The table gives calculated values for 9 crystals of four elements. It shows the degree of spin polarisation near the Fermi level, density of states near the Fermi level and maximum atomic spin moment. We used rSCAN in VASP 6.6.1 for all of them. The structures used here come from an earlier relaxation with PBE+D3(BJ).

```
crystal     structure  degree of spin polarisation (%)  DOS within 0.2 eV of the Fermi level (states/eV per atom)  max. spin moment of an atom (μB)
VReSeS3          P3m1                              5.5                                                       0.49                             0.819
TaReSe3S         P3m1                             12.1                                                       0.60                             0.483
Ti2VTe3Se3       P3m1                             36.1                                                       0.47                             1.416
Hf2VTe3Se3       P3m1                             53.9                                                       0.39                             1.580
ReMoSeS3         P3m1                             55.5                                                       0.38                             0.671
ReWSeS3          P3m1                             62.0                                                       0.36                             0.678
ReWSe3S          P3m1                             72.9                                                       0.39                             0.842
VTeBrCl          Imm2                             87.8                                                       0.47                             2.012
VSBrCl           Imm2                             97.6                                                       0.25                             1.543
```

TaReSe3S has the highest density of states near the Fermi level in the table, at 0.60 states/eV per atom. VSBrCl has the lowest density of states near the Fermi level, at 0.25 states/eV per atom. Crystals with a higher density of states near the Fermi level mostly have a lower degree of spin polarisation near the Fermi level. This is a trend, not a strict rule. VTeBrCl and ReMoSeS3 go against this trend. The density of states near the Fermi level of VTeBrCl is higher (0.47 states/eV per atom against 0.38 states/eV per atom). But its degree of spin polarisation near the Fermi level is higher (87.8 % against 55.5 %).